# Effective electron mass, effective hole mass and band gap across crystals that contain zinc

Table of effective electron mass, effective hole mass and band gap for 11 crystals that contain zinc. The calculations were done in SIESTA with LDA. The crystal structures were relaxed beforehand with PBE. Mean atomic mass comes straight from the formula, not from the calculations.

```
crystal,electron mass (mₑ),mean atomic mass (u),hole mass (mₑ),band gap (eV)
Sc2ZnSe4 (I-42m),1.44,67,2.061,2.03
Sc2ZnO4 (spinel),0.42,31,0.957,2.93
Zn4SiGe3N8 (P1),0.23,39,1.167,2.04
Mg2Zn2CdO5 (R3m),0.21,37,0.921,0.65
MgZnSeS (P3m1),0.16,50,0.431,1.64
ZnGa2Se4 (I-42m),0.10,74,0.241,0.85
ZnCdSeS (P3m1),0.09,72,0.277,0.61
MgZnCd2Te4 (Cm),0.08,103,0.191,0.87
MgZnCdHgSe4 (Aem2),0.06,90,0.163,0.58
ZnCd4Te5 (Imm2),0.04,115,0.132,0.49
MgZn3Cd2Hg2Se8 (Cm),0.04,92,0.108,0.36
```

Sc2ZnSe4 comes out with the largest effective hole mass, 2.061 mₑ. The smallest effective hole mass belongs to MgZn3Cd2Hg2Se8, at 0.108 mₑ. On the whole, crystals with a larger effective electron mass also have a larger effective hole mass, though not every pair follows this. Sc2ZnO4 and Zn4SiGe3N8 don't fit this. The effective electron mass of Sc2ZnO4 is larger (0.42 mₑ vs. 0.23 mₑ), but its effective hole mass of 0.957 mₑ is smaller than the 1.167 mₑ of Zn4SiGe3N8. Mean effective hole mass: 0.299 mₑ for the 6 crystals that contain cadmium, 0.971 mₑ for all others.